For 11 crystals of space group P3m1 I calculated the density and volume per atom with bond-order, running the calculations in LAMMPS. The table lists the results. Unlike the other columns, the mean atomic mass needs no calculation beyond the formula.

| crystal | density (g/cm³) | volume per atom (Å³) | mean atomic mass (u) |
|---|---|---|---|
| Cd4TeSe3 | 5.818 | 29.0 | 102 |
| Cd3TeSe2 | 5.833 | 29.5 | 104 |
| Cd2TeSe | 5.839 | 30.7 | 108 |
| Cd3Te2Se | 5.851 | 31.8 | 112 |
| Cd4Te3Se | 5.853 | 32.3 | 114 |
| ZnCdTe2 | 5.854 | 30.7 | 108 |
| ZnCd5Te6 | 5.857 | 32.9 | 116 |
| ZnCd7Te8 | 5.861 | 33.2 | 117 |
| ZnCd2Te3 | 5.865 | 31.8 | 112 |
| Zn3CdTe4 | 5.877 | 28.9 | 102 |
| Zn2CdTe3 | 5.880 | 29.5 | 104 |

Most crystals with a higher mean atomic mass also come out with a larger volume per atom. Of all the crystals here, ZnCd7Te8 has the largest volume per atom (33.2 Å³) and Zn3CdTe4 the smallest volume per atom (28.9 Å³).